Here you find calculated density and volume per atom for 11 crystals of three elements. The method is PET-OMat-S, and the program is UPET 0.3.1. The mean atomic mass does not come from the calculations. You can get it from the formula alone.

| crystal | structure | density (g/cm³) | volume per atom (Å³) | mean atomic mass (u) |
|---|---|---|---|---|
| TaNbCo6 | P-6m2 | 10.8 | 12.038 | 78.4 |
| CoNi2Ag3 | Cm | 9.5 | 14.538 | 83.3 |
| CoRu3Si4 | Pm | 7.5 | 13.205 | 59.3 |
| Ti2VFe3 | P-3m1 | 6.9 | 12.528 | 52.4 |
| SiSn3O8 | P2 | 6.4 | 11.155 | 42.7 |
| CuAuCl2 | P3m1 | 6.2 | 22.015 | 82.9 |
| Ba3BiN | P6_3/mmc | 5.9 | 35.820 | 127.0 |
| Na2PtC2 | P-3m1 | 4.7 | 18.690 | 53.0 |
| Na3InF6 | Fm-3m | 3.1 | 15.732 | 29.8 |
| NaLi3Cl4 | Pm-3m | 2.0 | 18.802 | 23.2 |
| KNaCl2 | R-3m | 2.0 | 27.549 | 33.2 |

Ba3BiN has the largest volume per atom in the table, with 35.820 Å³. SiSn3O8 has the smallest volume per atom, with 11.155 Å³. As a rule, a higher density comes with a smaller volume per atom. There may be exceptions. The trend is not strict. For CoNi2Ag3 the density is 9.5 g/cm³, for SiSn3O8 it is 6.4 g/cm³. So CoNi2Ag3 has the higher density. But the volume per atom of CoNi2Ag3 (14.538 Å³) is larger than that of SiSn3O8 (11.155 Å³). CoNi2Ag3 is denser than SiSn3O8 because its atoms are heavier on average (83.3 u against 42.7 u). This outweighs its larger volume per atom. Density is mean atomic mass divided by volume per atom. There is a further exception. CuAuCl2 has a higher density than Na3InF6, 6.2 g/cm³ against 3.1 g/cm³. Its volume per atom, however, is larger. The values are 22.015 Å³ for CuAuCl2 and 15.732 Å³ for Na3InF6. The mean atomic mass is 82.9 u for CuAuCl2 and 29.8 u for Na3InF6. This explains why CuAuCl2 is denser, even with more volume per atom. Density is mass per atom divided by volume per atom. 3 crystals in the table contain cobalt. Their mean volume per atom is 13.260 Å³. For the others, the mean is 20.286 Å³.